Comparison of films with (100) faces by calculated mean nearest-neighbour distance and surface energy

For 19 films with (100) faces, the mean nearest-neighbour distance and surface energy were calculated with PET-OMAD-S using UPET 0.3.1, and the results are given in the table.

| crystal | crystal structure | film | mean nearest-neighbour distance (Å) | surface energy (J/m²) |
|---|---|---|---|---|
| PbBr2(100) | rutile | 10.6 Å | 2.93 | 0.15 |
| NaAg2SbS4(100) | I-42m | 9.1 Å | 2.42 | 0.31 |
| ZnCd4Se2S3(100) | Imm2 | 6.2 Å | 2.43 | 0.40 |
| NaZnSb(100) | P4/nmm | 6.7 Å | 2.80 | 0.42 |
| Cu2IN(100) | I-4m2 | 5.3 Å | 1.99 | 0.43 |
| AlSb(100) | I-4m2 | 21.7 Å | 2.79 | 0.54 |
| Al3GaInAs5(100) | Imm2 | 4.1 Å | 2.44 | 0.60 |
| Si2Ge3Sn6Pb(100) | C2 | 19.9 Å | 2.64 | 0.81 |
| ZrHfO4(100) | Pmmn | 3.6 Å | 1.98 | 0.99 |
| CaPd2Ge2(100) | I4/mmm | 8.5 Å | 2.57 | 1.01 |
| PtIrSiGe(100) | Pmn2_1 | 7.2 Å | 2.37 | 1.81 |
| NiPtSi2(100) | Pmn2_1 | 10.5 Å | 2.31 | 1.84 |
| WSiGe(100) | C2/m | 8.0 Å | 2.58 | 2.01 |
| Zr4ZnPt(100) | C2/m | 16.3 Å | 2.81 | 2.04 |
| Hf3NbN4(100) | C2/m | 15.5 Å | 2.16 | 2.44 |
| WMoSi4(100) | C2/m | 15.7 Å | 2.56 | 2.44 |
| Nb8In(100) | I4/mmm | 9.8 Å | 2.72 | 2.48 |
| Pt3W(100) | I4/mmm | 7.8 Å | 2.64 | 2.52 |
| Mo3B2(100) | P4/mbm | 12.1 Å | 2.13 | 3.35 |

A clear correlation between mean nearest-neighbour distance and surface energy is not found in the present data. When the table is divided into the 3 crystals that contain antimony and the others, mean surface energies of 0.42 J/m² and 1.58 J/m² are found, respectively. Values of the surface energy range from 0.15 J/m² for PbBr2(100) to 3.35 J/m² for Mo3B2(100).